# Volume per atom and density of crystals of space group P2/m, calculated

The table gives volume per atom and density of 7 crystals of space group P2/m. These are calculated values, obtained with PBEsol in VASP. The mean atomic mass is not a calculated result. It follows from the formula.

```
crystal	mean atomic mass (u)	volume per atom (Å³)	density (g/cm³)
TaVTe4	123.72	25.2	8.15
CrCoSb4	99.66	20.4	8.13
TaVSe5	89.54	26.9	5.53
Ti2CoMo	62.65	14.0	7.45
Zr2SiGeO8	34.26	10.7	5.31
ZrTi7N8	33.65	9.6	5.80
YSc5N6	33.14	11.7	4.70
```

Sorting by density roughly sorts by mean atomic mass too. A higher density mostly means a higher mean atomic mass. Ti2CoMo and TaVSe5 go against this. Ti2CoMo has the higher density (7.45 g/cm³ against 5.53 g/cm³), yet its mean atomic mass is lower: 62.65 u against 89.54 u. Density is mean atomic mass divided by volume per atom. TaVSe5 has the heavier atoms, but its volume per atom is 26.9 Å³, against 14.0 Å³ for Ti2CoMo. That makes TaVSe5 the less dense one.